I calculated the Fermi velocities of 18 crystals that contain molybdenum with r2SCAN. The program used was VASP. The results are collected in the table. These calculations start from structures that had already been relaxed with PBEsol. The mean atomic mass follows from the formula alone. No calculation was needed for it.

| crystal | structure | mean Fermi velocity (×10⁵ m/s) | mean atomic mass (u) |
|---|---|---|---|
| WMoN2 | P3m1 | 3.828 | 77.0 |
| HfMoN2 | P-3m1 | 3.923 | 75.6 |
| TaCo2Mo | Pmmm | 4.407 | 98.7 |
| Al2CoMo | P4/mmm | 4.477 | 52.2 |
| RuMoN2 | R-3m | 4.610 | 56.3 |
| NiWMo2 | Cmm2 | 4.778 | 108.6 |
| WMoN2 | Pmm2 | 5.561 | 77.0 |
| NbMoN2 | R-3m | 5.590 | 54.2 |
| Ta2Mo | Fmmm | 6.003 | 152.6 |
| Nb2Mo | Fmmm | 6.389 | 93.9 |
| Al2Mo | Fmmm | 6.512 | 50.0 |
| MoN | WC type | 6.631 | 55.0 |
| MoB2 | P6/mmm | 6.851 | 39.2 |
| LiMoO2 | R-3m | 6.967 | 33.7 |
| TaWMo | Fmm2 | 7.846 | 153.6 |
| WMo | Cmme | 7.902 | 139.9 |
| WMo2 | CdI2 type | 8.125 | 125.2 |
| WMo2 | Fmmm | 8.172 | 125.2 |

I could not find a clear trend between the Fermi velocity and the mean atomic mass in this table. A mean Fermi velocity of 5.024 ×10⁵ m/s is found for the 6 crystals that contain nitrogen. The remaining crystals give a mean of 6.536 ×10⁵ m/s. WMo2 (Fmmm) has a Fermi velocity of 8.172 ×10⁵ m/s. This is the highest Fermi velocity in the table. WMoN2 (P3m1) has the lowest Fermi velocity, at 3.828 ×10⁵ m/s.